For 12 crystals with the half-Heusler structure I calculated the lattice parameter a, maximum zone-centre phonon frequency without LO shift and elastic constant C44 with MACE-MPA-0, using MACE, and collected the results in the table below.

| crystal | a (Å) | max. phonon at Γ, no LO shift (cm⁻¹) | C44 (GPa) |
|---|---|---|---|
| PdMoSi | 5.817 | 272 | 48.5 |
| CaLiBi | 7.190 | 234 | 13.4 |
| NiSnSb | 6.393 | 133 | 6.1 |
| NbPtSi | 5.980 | 240 | 17.1 |
| ZnAlPd | 5.949 | 224 | 16.0 |
| PtMoSi | 5.875 | 235 | 42.9 |
| TaPtSi | 5.958 | 236 | 11.6 |
| TiCoBi | 6.021 | 239 | 52.0 |
| HfPtGe | 6.168 | 170 | 73.4 |
| NiMoSi | 5.593 | 242 | 46.8 |
| PtRhSi | 5.655 | 324 | 57.0 |
| VRuSi | 5.759 | 292 | 59.1 |

Looking down the columns, crystals with a larger lattice parameter a usually show a lower maximum zone-centre phonon frequency without LO shift. Compare NbPtSi with PtMoSi. Although NbPtSi has the larger lattice parameter a, 5.980 Å against 5.875 Å, its maximum zone-centre phonon frequency without LO shift of 240 cm⁻¹ is higher than that of PtMoSi, 235 cm⁻¹. The highest maximum zone-centre phonon frequency without LO shift in the table belongs to PtRhSi (324 cm⁻¹). The lowest belongs to NiSnSb (133 cm⁻¹).